Crystals of space group P-3m1: Fermi velocity, linear thermal expansion coefficient at 300 K and longitudinal speed of sound

Below are the Fermi velocity, linear thermal expansion coefficient at 300 K and longitudinal speed of sound of 7 crystals of space group P-3m1. None of these numbers are measured. They come from PBEsol calculations done in VASP 6.6.1.

<table>
<tr><th>crystal</th><th>mean Fermi velocity (×10⁵ m/s)</th><th>linear thermal expansion at 300 K (×10⁻⁶/K)</th><th>longitudinal speed of sound (km/s)</th></tr>
<tr><td>AlAg</td><td>8.6</td><td>18.7</td><td>4.47</td></tr>
<tr><td>HfMoC2</td><td>3.3</td><td>6.2</td><td>6.76</td></tr>
<tr><td>InAg2Au</td><td>10.4</td><td>21.7</td><td>3.29</td></tr>
<tr><td>TaMoC2</td><td>3.9</td><td>5.9</td><td>7.28</td></tr>
<tr><td>CuPtSb2</td><td>7.7</td><td>12.4</td><td>3.83</td></tr>
<tr><td>WMoC2</td><td>3.6</td><td>4.8</td><td>7.61</td></tr>
<tr><td>RhRu</td><td>4.6</td><td>6.5</td><td>6.45</td></tr>
</table>

Of all the entries, InAg2Au comes out with the highest Fermi velocity (10.4 ×10⁵ m/s) and HfMoC2 with the lowest (3.3 ×10⁵ m/s). If you compare linear thermal expansion coefficients at 300 K and Fermi velocities, the crystals with the larger linear thermal expansion coefficients at 300 K mostly also have the higher Fermi velocities. An example that does not fit is HfMoC2 against TaMoC2: 6.2 ×10⁻⁶/K against 5.9 ×10⁻⁶/K in linear thermal expansion coefficient at 300 K, but 3.3 ×10⁵ m/s against 3.9 ×10⁵ m/s in Fermi velocity, so the Fermi velocity of HfMoC2 is lower. Among the crystals, 3 contain molybdenum. Their average Fermi velocity is 3.6 ×10⁵ m/s, against 7.8 ×10⁵ m/s for the rest of the table.